### Crystals of space group Pnma, calculated maximum atomic spin moment, volume per atom and formation energy

The table below lists the maximum atomic spin moment, volume per atom and formation energy of 12 crystals of space group Pnma, calculated with PBE in VASP. No calculation was needed for the mean atomic mass, which is given by the formula.

<table>
<tr><th>crystal</th><th>mean atomic mass (u)</th><th>max. spin moment of an atom (μB)</th><th>volume per atom (Å³)</th><th>formation energy (eV/atom)</th></tr>
<tr><td>YFeB2</td><td>41.6</td><td>1.1</td><td>11.6</td><td>-0.485</td></tr>
<tr><td>TaCoP</td><td>90.3</td><td>0.0</td><td>12.7</td><td>-0.834</td></tr>
<tr><td>TiFeP</td><td>44.9</td><td>0.0</td><td>12.3</td><td>-1.077</td></tr>
<tr><td>VCoP</td><td>46.9</td><td>0.2</td><td>11.4</td><td>-0.847</td></tr>
<tr><td>MnPd3SiGe</td><td>79.2</td><td>3.5</td><td>14.7</td><td>-0.486</td></tr>
<tr><td>LuNi5Sn</td><td>83.9</td><td>0.0</td><td>14.0</td><td>-0.376</td></tr>
<tr><td>Ni2Ag3Sn2</td><td>96.9</td><td>0.0</td><td>17.4</td><td>-0.017</td></tr>
<tr><td>LaLuMg2Fe2</td><td>79.0</td><td>2.0</td><td>21.4</td><td>0.152</td></tr>
<tr><td>CrIrSi</td><td>90.8</td><td>2.7</td><td>14.0</td><td>-0.504</td></tr>
<tr><td>TaVSi</td><td>86.7</td><td>0.0</td><td>14.7</td><td>-0.622</td></tr>
<tr><td>TlNiPd</td><td>123.2</td><td>0.0</td><td>16.4</td><td>0.079</td></tr>
<tr><td>BaNiSn4</td><td>111.8</td><td>0.0</td><td>28.6</td><td>-0.297</td></tr>
</table>

As a rule, the formation energy tends to be higher where the volume per atom is larger. Against the tendency, the formation energy of TaVSi is lower than that of YFeB2 (-0.622 eV/atom against -0.485 eV/atom), even though TaVSi has the larger volume per atom (14.7 Å³ against 11.6 Å³). The tendency also fails for MnPd3SiGe and LuNi5Sn. Although the volume per atom of MnPd3SiGe (14.7 Å³) is larger than that of LuNi5Sn (14.0 Å³), the formation energy of MnPd3SiGe (-0.486 eV/atom) is lower than that of LuNi5Sn (-0.376 eV/atom). Averaged over the 3 crystals that contain phosphorus, the formation energy is -0.919 eV/atom. For the rest it is -0.284 eV/atom. The highest formation energy belongs to LaLuMg2Fe2, at 0.152 eV/atom. The lowest belongs to TiFeP, at -1.077 eV/atom.

PBE usually gives volumes slightly larger than measured, and so densities that are slightly too low.